# Computed values of volume per atom and density for crystals that contain titanium

The following table gives calculated values for the volume per atom and density of 18 crystals that contain titanium. All values come from PW91 calculations performed in GPAW. PW91 usually gives volumes slightly larger than measured, and therefore densities slightly too low.

```
crystal            volume per atom (Å³)  density (g/cm³)
TiTaGe2 (Pmm2)                     16.7              9.3
TiPt (CsCl type)                   16.1             12.5
TiSi (I-4m2)                       16.0              3.9
TiAl3 (I4/mmm)                     16.0              3.3
TiZn (R-3m)                        15.9              5.9
Hf2TiNbSi8 (Pmm2)                  15.7              6.4
TiZn (CsCl type)                   15.5              6.1
Ti4Al3Si4Ge (C2)                   15.4              4.1
Ti2AlSi2Ge (C2)                    15.3              4.5
TiSiGe (Fdd2)                      15.2              5.4
Ti3NbSi4 (Pmmm)                    15.1              4.8
TiRu (CsCl type)                   14.6              8.5
TiMo2Si6 (C222)                    13.8              5.5
TiZn2Ni (Heusler)                  13.5              7.3
TiTaC2 (P4/mmm)                    10.7              9.8
SrTiAl2O6 (R32)                    10.4              4.6
TiMoN2 (P-3m1)                      9.9              7.2
TiB2 (P6/mmm)                       8.6              4.5
```

The density ranges from 3.3 g/cm³ for TiAl3 to 12.5 g/cm³ for TiPt. Knowing the density of a crystal in the table gives little indication of its volume per atom. Density is the mean atomic mass divided by the volume per atom. With the mass in u and the volume in Å³, the quotient multiplied by 1.6605 gives the density in g/cm³. With densities of 7.3 g/cm³ and 7.2 g/cm³, TiZn2Ni and TiMoN2 are almost alike in this respect, whereas their volumes per atom, 13.5 Å³ and 9.9 Å³, are clearly apart.